### Table of maximum zone-centre phonon frequency without LO shift, Young's modulus and density for crystals of space group P4/mmm

None of the numbers below were measured. The maximum zone-centre phonon frequency without LO shift, Young's modulus and density of these 15 crystals of space group P4/mmm were calculated with PET-MAD-S 1.6 in UPET. The mean atomic mass is simply worked out from the formula, not calculated like the other properties.

| crystal | max. phonon at Γ, no LO shift (cm⁻¹) | mean atomic mass (u) | Young's modulus (GPa) | density (g/cm³) |
|---|---|---|---|---|
| AgAu | 146.95 | 152.42 | 76 | 14.4 |
| MoTe2O9 | 929.60 | 41.26 | 315 | 5.0 |
| Zr2TiAl | 272.07 | 64.32 | 83 | 5.4 |
| RbBr2F | 287.65 | 66.07 | 16 | 3.7 |
| Sc2AlGaP4 | 339.63 | 38.81 | 134 | 3.6 |
| CsRbCl2 | 156.55 | 72.32 | 25 | 3.6 |
| Ba2TiMoO6 | 530.99 | 51.45 | 259 | 6.6 |
| TiNb3 | 220.68 | 81.65 | 37 | 7.6 |
| MgHgS2 | 269.32 | 72.25 | 86 | 6.1 |
| CsKClF | 208.59 | 56.61 | 23 | 2.9 |
| HgGeTeS | 158.78 | 108.22 | 78 | 7.3 |
| CsSnBrCl2 | 72.11 | 80.48 | 26 | 3.7 |
| MgSnTeSe | 173.24 | 87.40 | 73 | 5.4 |
| Y2PCl3 | 250.94 | 52.52 | 82 | 3.2 |
| Ti4Al5Ag | 328.12 | 43.42 | 146 | 4.5 |

A higher Young's modulus mostly comes with a higher maximum zone-centre phonon frequency without LO shift. The trend does not hold for HgGeTeS and RbBr2F. With 78 GPa against 16 GPa, HgGeTeS is the one whose Young's modulus is higher, but its maximum zone-centre phonon frequency without LO shift is lower (158.78 cm⁻¹ against 287.65 cm⁻¹). Split the table in two. The 3 crystals that contain caesium average 25 GPa in Young's modulus, the others 115 GPa. Of all the crystals here, MoTe2O9 has the highest Young's modulus (315 GPa) and RbBr2F the lowest (16 GPa).